The table lists the net spin moment per atom and band gap of 6 crystals that contain hafnium, calculated with r2SCAN+rVV10 in the unnamed plane-wave code. The crystal structures had been relaxed beforehand with a different method, PBE.

| crystal | structure | net moment per atom (μB) | band gap (eV) |
|---|---|---|---|
| Sr2HfFeO6 | Fm-3m | 0.400 | 0.000 |
| SrHfFe2O6 | P4/mmm | 0.722 | 0.000 |
| Hf2FeCuO6 | R3 | 0.500 | 0.281 |
| HfCo2WO8 | Amm2 | 0.667 | 1.028 |
| Hf2FeAgO6 | R3 | 0.500 | 1.260 |
| LiHf2FeO6 | R3 | 0.500 | 2.043 |

No consistent trend connects the net spin moment per atom with the band gap in this table.